## Results for sheets that contain gallium: band gap and mean nearest-neighbour distance

Using GPAW at the PBE+D3(BJ) level, we calculated the band gap and mean nearest-neighbour distance of 19 sheets that contain gallium. The values are listed below.

```
crystal	form	band gap (eV)	mean nearest-neighbour distance (Å)
LiGaCl4	2 layers	3.20	2.389
Ga6SeS5	single layer	2.32	2.371
Ga8Se7S	single layer	2.07	2.446
Ga5InSe6	single layer	1.91	2.488
AlGaIn2Se4	single layer	1.79	2.524
Ga4SeS3	2 layers	1.79	2.377
GaInS2	turned 180°, S over Ga	1.50	2.446
Ga4TeSe2S	single layer	1.48	2.462
GaIn3S4	2 layers	1.44	2.460
Ga6TeSe5	2 layers	1.32	2.482
GaInSe2	turned 180°, Se over Se	1.26	2.571
Ga4TeSe3	2 layers	1.25	2.490
Ga2TeSe	turned 180°, Te over Ga	0.96	2.518
GaCBr	single layer	0.00	2.076
GaAuS2	4 layers	0.00	2.358
GaInSe3	3 layers	0.00	2.514
YGaSe3	2 layers	0.00	2.543
NbGaSe2S2	2 layers	0.00	2.437
GaSb	single layer	0.00	2.559
```

No clear trend links the mean nearest-neighbour distance to the band gap in these results. The largest mean nearest-neighbour distance here is that of GaInSe2, 2.571 Å, and the smallest is found for GaCBr, 2.076 Å. Although the mean nearest-neighbour distance of AlGaIn2Se4 (2.524 Å) is almost equal to that of GaInSe3 (2.514 Å), their band gaps differ clearly, at 1.79 eV and 0.00 eV.